## Calculated elastic constant C44, Young's modulus and lattice parameter a of crystals with the cubic Laves structure

The table below lists the elastic constant C44, Young's modulus and lattice parameter a of 12 crystals with the cubic Laves structure, all calculated with r2SCAN in VASP.

| crystal | C44 (GPa) | Young's modulus (GPa) | a (Å) |
|---|---|---|---|
| SrAl2 | 42 | 98 | 8.256 |
| CaPd2 | 49 | 106 | 7.680 |
| CaNi2 | 50 | 114 | 7.122 |
| LaAl2 | 45 | 121 | 8.125 |
| ZrCr2 | 55 | 141 | 7.093 |
| YAl2 | 60 | 159 | 7.850 |
| ZrMo2 | 67 | 163 | 7.600 |
| MgW2 | 83 | 179 | 7.565 |
| ScAl2 | 74 | 185 | 7.555 |
| NbW2 | 102 | 227 | 7.484 |
| ZrW2 | 103 | 247 | 7.636 |
| HfW2 | 114 | 270 | 7.587 |

For Young's modulus, HfW2 sits at the upper end of the table with 270 GPa and SrAl2 at the lower end with 98 GPa. Where the elastic constant C44 is higher, the Young's modulus is usually higher as well. The comparison of CaPd2 with LaAl2 goes against the trend. With 49 GPa to 45 GPa, CaPd2 has the higher elastic constant C44, but with 106 GPa to 121 GPa, its Young's modulus is the lower of the two. Moving one element down its group, the Young's modulus falls at every step: ScAl2 185 GPa, YAl2 159 GPa, LaAl2 121 GPa. A mean Young's modulus of 231 GPa for the 4 crystals that contain tungsten compares with 136 GPa for all the others.